### Crystals with the Heusler structure that contain tin: density of states near the Fermi level, mean nearest-neighbour distance and Fermi velocity

This table covers 8 crystals with the Heusler structure that contain tin. For each crystal it gives density of states near the Fermi level, mean nearest-neighbour distance and Fermi velocity. The values come from r2SCAN+rVV10 calculations run in the unnamed plane-wave code.

| crystal | DOS within 0.2 eV of the Fermi level (states/eV per atom) | mean nearest-neighbour distance (Å) | mean Fermi velocity (×10⁵ m/s) |
|---|---|---|---|
| MnNi2Sn | 0.52 | 2.5965 | 5.68 |
| MnRh2Sn | 0.29 | 2.6979 | 6.22 |
| NiPd2Sn | 0.55 | 2.6818 | 6.29 |
| NiCu2Sn | 0.40 | 2.5871 | 8.02 |
| MnAg2Sn | 0.24 | 2.8668 | 9.01 |
| LiPd2Sn | 0.37 | 2.7136 | 9.31 |
| AgPd2Sn | 0.36 | 2.7759 | 10.11 |
| AuPd2Sn | 0.36 | 2.7827 | 10.20 |

Crystals with a larger mean nearest-neighbour distance mostly have a lower density of states near the Fermi level. Compare NiPd2Sn with NiCu2Sn. The mean nearest-neighbour distance is 2.6818 Å for NiPd2Sn and 2.5871 Å for NiCu2Sn, so it is larger for NiPd2Sn. The density of states near the Fermi level is 0.55 states/eV per atom for NiPd2Sn and 0.40 states/eV per atom for NiCu2Sn, which is higher for NiPd2Sn. Of all crystals in the table, MnAg2Sn has the largest mean nearest-neighbour distance, with 2.8668 Å. NiCu2Sn has the smallest, with 2.5871 Å.